The table below gives the band gap and density of 11 crystals that contain lithium, as calculated with PBEsol in VASP. It should be borne in mind that PBEsol usually gives band gaps smaller than those measured.

| crystal | structure | band gap (eV) | density (g/cm³) |
|---|---|---|---|
| Li4HN | I4_1/a | 1.92 | 1.250 |
| Li3P | Fm-3m | 1.49 | 1.681 |
| Li2ClF | P4/mmm | 6.39 | 2.241 |
| LiAlSi2O6 | C2/c | 5.45 | 3.149 |
| NaLiAl2Si4O12 | C2 | 5.44 | 3.219 |
| Li2Ga2SO3 | Pc | 2.99 | 3.850 |
| Li2NbVO6 | P4/m | 0.70 | 4.080 |
| Li2VMn3O8 | R-3m | 0.00 | 4.451 |
| LiMnAgS2 | I-4m2 | 0.00 | 4.596 |
| LiHf2AlO6 | P4/mmm | 0.00 | 6.334 |
| LiCo2Sn | Heusler | 0.00 | 8.066 |

The highest density in the table is found for LiCo2Sn (8.066 g/cm³), and the lowest for Li4HN (1.250 g/cm³). The density and the band gap broadly run in opposite directions: the crystals with a higher density mostly have a smaller band gap. Against this tendency, LiAlSi2O6 has a higher density than Li4HN (3.149 g/cm³ against 1.250 g/cm³) and still a larger band gap (5.45 eV against 1.92 eV).